### Computed maximum gap near the Fermi level and maximum atomic spin moment of point defects in crystals that contain silicon

The maximum gap near the Fermi level and maximum atomic spin moment in the following table are calculated values. They were obtained with PBE+D3 in GPAW 26.7.0 for 7 point defects in crystals that contain silicon. For the structure relaxation, PBE was used, which is not the method behind the values shown here.

```
crystal     crystal structure                                      defect  max. gap near the Fermi level (eV)  max. spin moment of an atom (μB)
Cd3SiO5                P4/nmm  Cd vacancy (5-fold site), cell of 35 atoms                                 0.8                             0.360
Si2GeN4                    Pm  Si vacancy (site 1 of 4), cell of 27 atoms                                 2.6                             0.333
MgZnSiGeO6                 R3                Ge vacancy, cell of 39 atoms                                 2.8                             0.331
SnSiO4                 C222_1            H interstitial, cell of 25 atoms                                 1.8                             0.258
SiO2                       C2                                      25% Ag                                 3.2                             0.216
SiS2                        –           In-doped, sheet, cell of 24 atoms                                 3.1                             0.159
SiGeO4                    I-4                  Al-doped, cell of 30 atoms                                 4.7                             0.107
```

Of all crystals in the table, Al-doped SiGeO4 has the largest maximum gap near the Fermi level (4.7 eV), and the Cd vacancy in Cd3SiO5 has the smallest maximum gap near the Fermi level (0.8 eV). In most cases, the crystals whose maximum gap near the Fermi level is larger are those whose maximum atomic spin moment is smaller. One exception is the Si vacancy in Si2GeN4, whose maximum gap near the Fermi level of 2.6 eV is larger than the 1.8 eV of the H interstitial in SnSiO4, whilst its maximum atomic spin moment, 0.333 μB, is larger than 0.258 μB. If you split the table into the 3 crystals that contain germanium and the rest, the mean maximum gap near the Fermi level is 3.4 eV for the first group and 2.2 eV for the second.